Ionisation energy, band gap, mean nearest-neighbour distance and electron affinity for films that contain zirconium

The calculations covered 13 films that contain zirconium. They were done in VASP with PBE. The table records the ionisation energy, band gap, mean nearest-neighbour distance and electron affinity for each.

```
crystal          crystal structure                    film  ionisation energy (eV)  band gap (eV)  mean nearest-neighbour distance (Å)  electron affinity (eV)
BaSrZrHfO6(100)                I-4                  11.7 Å                     5.8           3.64                                2.146                   2.108
SrZrO3(100)                   Pnma                  11.8 Å                     5.8           3.62                                2.127                   2.142
Sr2ZrTiO6(100)                I4/m                   5.7 Å                     5.4           3.54                                2.027                   1.849
ZrHf3O8(010)                  Immm                  10.3 Å                     7.0           2.59                                2.026                   4.364
Sr2ZrSnO6(100)                I4/m                   8.7 Å                     5.9           2.52                                2.132                   3.359
ZrSiN2O(010)                    Cc                   5.7 Å                     6.2           2.43                                1.715                   3.774
ZrTiO4(100)                   C2/m                   5.1 Å                     5.9           2.29                                1.975                   3.641
ZrO2(010)                   P2_1/c                   7.9 Å                     3.7           2.04                                2.030                   1.677
Zr2SnO6(010)                     –  8 Å, Sn at the surface                     5.8           1.66                                2.027                   4.172
ZrSiO4(110)                  F-43m                  11.7 Å                     5.5           1.00                                1.683                   4.535
ZrSnSe4(110)                  Imma                  10.9 Å                     5.9           0.62                                2.613                   5.255
ZrTiS4(010)                 P2_1/m                   5.6 Å                     6.1           0.58                                2.349                   5.567
ZrGeTe4(110)                Cmc2_1                   7.7 Å                     4.7           0.42                                2.737                   4.304
```

Of all the crystals, ZrTiS4(010) reached the largest electron affinity: 5.567 eV. ZrO2(010) had the smallest electron affinity: 1.677 eV. Electron affinity and band gap tended to move in opposite directions. A larger electron affinity usually came with a smaller band gap. Compare ZrHf3O8(010) with ZrO2(010). The electron affinity of ZrHf3O8(010) was 4.364 eV, that of ZrO2(010) was 1.677 eV. The band gap came to 2.59 eV and 2.04 eV. So the band gap of ZrHf3O8(010) was larger, against the tendency. Among the crystals that contain oxygen, 10 in all, the electron affinity averaged 3.162 eV. The remaining crystals averaged 5.042 eV. ZrHf3O8(010) and ZrGeTe4(110) had nearly the same electron affinity, 4.364 eV and 4.304 eV. Their band gap differed clearly: 2.59 eV against 0.42 eV.